The entries in the table are the work function and density of states near the Fermi level of 7 films that contain barium, computed with r2SCAN+SOC in the unnamed plane-wave code. The crystal structures used here had been relaxed beforehand with r2SCAN.

| crystal | crystal structure | film | work function (eV) | DOS within 0.2 eV of the Fermi level (states/eV per atom) |
|---|---|---|---|---|
| BaMgAgGe2(100) | I-4m2 | 6.8 Å | 3.54 | 0.5 |
| BaPt4Si4(001) | I4/m | 9.2 Å | 4.07 | 0.3 |
| BaHfAs2(11-20) | R-3m | 6.0 Å | 3.36 | 0.5 |
| BaIrGe(100) | P4/nmm | 10.5 Å | 2.50 | 0.6 |
| BaSi(100) | Cmcm | 12.3 Å | 3.06 | 0.6 |
| BaPdSiGe2(100) | I4mm | 9.0 Å | 3.62 | 0.4 |
| BaMg2Ge2(100) | I4/mmm | 6.9 Å | 3.54 | 0.5 |

The density of states near the Fermi level and the work function run roughly against each other: a higher density of states near the Fermi level usually comes with a smaller work function. The work function ranges from 2.50 eV for BaIrGe(100) to 4.07 eV for BaPt4Si4(001).